# Screening results: minimum direct gap and effective hole mass for crystals that contain aluminium

For this screening we calculated the minimum direct gap and effective hole mass of 18 crystals that contain aluminium using RPBE as implemented in GPAW 26.7.0, and the results are collected in the table. Before these calculations, all structures had been relaxed with PBE. The mean atomic mass listed for each crystal is fixed by its formula and is not an outcome of the calculations.

```
crystal         structure  minimum direct gap (eV)  mean atomic mass (u)  hole mass (mₑ)
Al4GaSb5              I-4                    1.042                  78.6             0.1
Al4GaAs5              I-4                    1.573                  55.2             0.2
AlGaInP3               Cm                    1.611                  50.7             0.3
Al3Ga3AsP5             P1                    1.741                  43.3             0.3
Al2GaAsP2              Cm                    1.682                  43.4             0.3
Al2In4AsP5             Pm                    0.916                  61.9             0.4
Sc5AlN6              P31m                    0.819                  28.0             0.4
Al3AsP2            Pmn2_1                    1.396                  36.3             0.4
Sc2AlN3              Immm                    1.702                  26.5             0.4
Al5AsP4              Imm2                    1.525                  33.4             0.5
ScAlGaInN4             Cm                    2.046                  39.1             0.6
YAl2GaN4             Cmmm                    2.068                  33.6             0.6
YScAlInN4              Cm                    1.676                  41.5             0.7
Al3GaS6                R3                    2.167                  34.3             0.7
LuAlBi2O6              R3                    3.224                  71.6             1.5
LuSc2AlO6              R3                    4.546                  38.8             2.0
Li2Al2SiGe3O12         P1                    3.879                  25.3             2.4
Al3InO6                Cm                    2.692                  29.2             5.6
```

The minimum direct gap spans from 0.819 eV for Sc5AlN6 up to 4.546 eV for LuSc2AlO6. There is a general tendency for a larger minimum direct gap to come with a larger effective hole mass, with some exceptions. Compare Al5AsP4 with Al3Ga3AsP5: the effective hole mass is larger for Al5AsP4 (0.5 mₑ against 0.3 mₑ), while the minimum direct gap is smaller (1.525 eV against 1.741 eV). Sc5AlN6 does not follow the tendency either. Its effective hole mass of 0.4 mₑ is larger than the 0.2 mₑ of Al4GaAs5, while its minimum direct gap of 0.819 eV is smaller than that of Al4GaAs5, which is 1.573 eV. Of all the crystals, 4 contain oxygen. Their mean minimum direct gap is 3.585 eV, against 1.569 eV for the remaining ones.